### Notes on volume per atom, formation energy and density of crystals of three elements

This table holds the volume per atom, formation energy and density of 11 crystals of three elements, calculated with TM in VASP.

```
crystal	structure	volume per atom (Å³)	formation energy (eV/atom)	density (g/cm³)
CdBiO3	R3	14.5	-1.1485	8.5
ZnPb3Te4	P-43m	41.5	-0.0754	6.0
Fe2IrSn	F-43m	14.2	-0.1034	12.3
SrPt2O6	P-31m	14.1	-1.0637	7.5
Zr3W2N5	P-6m2	11.3	-1.0678	10.4
LiInSe2	R-3m	21.0	-0.8750	5.5
SrZnSi	P6_3/mmc	23.2	-0.4313	4.3
CaZnTe2	P-31m	27.6	-0.8004	5.4
Fe2RuSn	F-43m	14.0	-0.0560	9.8
TaNbN2	Pmm2	10.8	-1.2762	11.6
CaCu2Ge2	I4/mmm	16.8	-0.4048	6.2
```

I get the highest density for Fe2IrSn, at 12.3 g/cm³, and the lowest density for SrZnSi, at 4.3 g/cm³. As a rule in this table, a higher density goes together with a smaller volume per atom. An exception is ZnPb3Te4: its density is higher than that of SrZnSi (6.0 g/cm³ against 4.3 g/cm³), yet its volume per atom is larger (41.5 Å³ against 23.2 Å³). I checked why ZnPb3Te4 beats SrZnSi in density when it has the larger volume per atom. Mean atomic mass is 150 u for ZnPb3Te4 and 60 u for SrZnSi, and density is mass over volume per atom, so the heavier atoms settle it. Averaged over the 3 crystals that contain zinc, the density is 5.2 g/cm³. For the rest it is 9.0 g/cm³.